Calculated net spin moment per atom, density of states near the Fermi level and degree of spin polarisation near the Fermi level of crystals of space group P4/mmm

Calculations with revTPSS, performed in VASP 6.6.1, provide the net spin moment per atom, density of states near the Fermi level and degree of spin polarisation near the Fermi level of 10 crystals of space group P4/mmm, which are shown in the table. Structural relaxation was done separately, with PBEsol, before the properties were calculated. Unlike the other columns, the mean atomic mass is not calculated but is fixed by the chemical formula.

| crystal | net moment per atom (μB) | DOS within 0.2 eV of the Fermi level (states/eV per atom) | mean atomic mass (u) | degree of spin polarisation (%) |
|---|---|---|---|---|
| SrFeCO2 | 0.337 | 0.3 | 37.5 | 5 |
| CdCoO3 | 0.473 | 0.5 | 43.9 | 67 |
| ZrVN2 | 0.362 | 0.6 | 42.5 | 45 |
| Mn5Co4Pt | 2.113 | 0.7 | 70.6 | 83 |
| Mn5Co4Pd | 2.116 | 0.7 | 61.7 | 77 |
| MnFePd6 | 1.129 | 0.7 | 93.7 | 16 |
| Mn5Co4Ni | 2.096 | 0.7 | 56.9 | 70 |
| VMoN2 | 0.149 | 0.7 | 43.7 | 13 |
| FeCo2Pd | 1.641 | 0.8 | 70.0 | 66 |
| FeCo2Ni | 1.638 | 0.8 | 58.1 | 63 |

In general, the net spin moment per atom is larger where the degree of spin polarisation near the Fermi level is higher, with some exceptions. A case that does not fit is that of CdCoO3 and FeCo2Ni. The degree of spin polarisation near the Fermi level is 67 % for CdCoO3 and 63 % for FeCo2Ni, and the net spin moment per atom is 0.473 μB and 1.638 μB, so the crystal with the higher degree of spin polarisation near the Fermi level here has the smaller net spin moment per atom. The series Mn5Co4Ni 70 %, Mn5Co4Pd 77 %, Mn5Co4Pt 83 % differs only in one element, taken from successive rows of the same group, and its degree of spin polarisation near the Fermi level increases throughout. A similar degree of spin polarisation near the Fermi level does not guarantee a similar net spin moment per atom. For CdCoO3 the two values are 67 % and 0.473 μB, and for FeCo2Pd they are 66 % and 1.641 μB. If the table is divided into the 6 crystals that contain cobalt and the others, the mean degree of spin polarisation near the Fermi level of the two groups is 71 % and 20 % respectively.